On the formation energy, longitudinal speed of sound, elastic constant C44 and shear modulus of crystals that contain bromine

The following table gives the formation energy, longitudinal speed of sound, elastic constant C44 and shear modulus of 8 crystals that contain bromine. Every value in it was calculated with PET-MAD-S 1.6 in UPET.

```
crystal   structure  formation energy (eV/atom)  longitudinal speed of sound (km/s)  C44 (GPa)  shear modulus (GPa)
Cu2PBr          R3m                      -0.059                               3.953         19                   15
NaLiBrCl        R3m                      -1.966                               4.122         18                   15
SrAgSeBr     P4/nmm                      -1.465                               3.105         12                   13
Li3AuBr4     I4/mmm                      -1.353                               3.188         10                   14
Mg2AsBr         R3m                      -0.953                               3.978         10                   13
Cs3RbBr4      Im-3m                      -2.114                               2.514          8                   10
K2Na3Br5     I4/mmm                      -1.953                               3.346          7                   11
Cs3IBr2       P-6m2                      -2.026                               2.101          7                    4
```

As a rough rule, the higher the shear modulus, the higher the elastic constant C44, with some exceptions. I would point to Li3AuBr4 and SrAgSeBr as a case that goes against this. Although Li3AuBr4 has the higher shear modulus (14 GPa, compared with 13 GPa), its elastic constant C44 (10 GPa) is lower than that of SrAgSeBr (12 GPa).